## Computed values of mean nearest-neighbour distance, maximum zone-centre phonon frequency without LO shift and minimum optical phonon frequency for crystals of three elements

Calculations with PET-OMAD-S, run in UPET 0.3.1, provide the mean nearest-neighbour distance, maximum zone-centre phonon frequency without LO shift and minimum optical phonon frequency of the 8 crystals of three elements listed below. Mean atomic masses are fixed by the chemical formula and therefore require no calculation.

```
crystal,structure,mean nearest-neighbour distance (Å),"max. phonon at Γ, no LO shift (cm⁻¹)",mean atomic mass (u),min. optical phonon at Γ (cm⁻¹)
Pt2SiGe,Pmc2_1,2.44,380.87,123,12
InTlSe2,I4/mcm,2.87,227.29,119,18
WMoC,Pmn2_1,2.10,684.27,97,122
GaInSe2,P4/mmm,2.82,155.02,86,43
NaInSi,P4/nmm,2.87,272.81,55,85
Ge3Sn3N8,Pm,1.89,850.69,49,-54
ReSeO6,P6/mmm,1.86,989.65,45,-275
Li2CrO4,Cmcm,1.75,953.10,19,80
```

A larger mean nearest-neighbour distance is usually accompanied by a lower maximum zone-centre phonon frequency without LO shift in this table. An exception is NaInSi compared with GaInSe2. Its mean nearest-neighbour distance is larger: 2.87 Å versus 2.82 Å. Its maximum zone-centre phonon frequency without LO shift is higher: 272.81 cm⁻¹ versus 155.02 cm⁻¹. Of all the entries, ReSeO6 shows the highest maximum zone-centre phonon frequency without LO shift (989.65 cm⁻¹) and GaInSe2 the lowest (155.02 cm⁻¹). For the 3 crystals that contain indium, the maximum zone-centre phonon frequency without LO shift averages 218.37 cm⁻¹. The other crystals have a mean value of 771.72 cm⁻¹. Imaginary frequencies are listed in the table as negative numbers by convention, and their presence shows that the structure, as considered here, is not stable.